For 19 crystals of space group Cm, the densities were computed with PBE+D3(BJ) using VASP, and the results are collected in the following table. Mean atomic masses were derived from the formulas and are not outputs of the calculations.

```
crystal        mean atomic mass (u)  density (g/cm³)
GaB5P2N4                       20.1             2.70
Al2InBN4                       29.5             4.74
MgSnO2                         43.8             4.27
GaB3Sb2N2                      46.7             5.22
NbSbS4                         57.2             4.51
NbMoSeS3                       60.7             5.51
Ga3Se2S                        66.5             4.71
WMoS4                          68.0             6.54
W2MoS6                         72.9             6.99
As4TeSe4O                      75.9             5.54
ZrHf2SeS5                      76.4             5.74
Mo3Se5S                        79.4             6.84
ZrHfSe2S2                      82.0             5.92
GaInSb2Te2Se4                  99.9             6.30
Sb6Te4Se3S2                   102.8             6.12
GaSb3Te4Se2                   110.3             6.44
ZrHf3Te4Se2S2                 113.3             7.19
In3BiTe4Se2                   122.2             6.97
Bi4Sb2Te6Se3                  138.8             7.40
```

The lowest density was calculated for GaB5P2N4, 2.70 g/cm³, whereas Bi4Sb2Te6Se3 reaches the highest density in the set, 7.40 g/cm³. When the crystals are compared in pairs, the one with the higher density usually also has the higher mean atomic mass. A counterexample is W2MoS6, whose density (6.99 g/cm³) is higher than that of Sb6Te4Se3S2 (6.12 g/cm³) but whose mean atomic mass (72.9 u) is lower than the value for Sb6Te4Se3S2 (102.8 u). The volume per atom is 27.9 Å³ for Sb6Te4Se3S2 and 17.3 Å³ for W2MoS6. This difference accounts for the lower density of Sb6Te4Se3S2, even though its atoms are heavier. Similarly, the results for WMoS4 and ZrHfSe2S2 do not fit the tendency. With 6.54 g/cm³ and 5.92 g/cm³, respectively, the density is higher for WMoS4, but the mean atomic mass of WMoS4, 68.0 u, is lower than that of ZrHfSe2S2, 82.0 u. Although the atoms of ZrHfSe2S2 are heavier, it is the less dense of the two, because they take up more room: 23.0 Å³ per atom against 17.3 Å³ for WMoS4. For W2MoS6 and In3BiTe4Se2, the densities agree closely (6.99 g/cm³ and 6.97 g/cm³), while the mean atomic mass is 72.9 u for the first and 122.2 u for the second.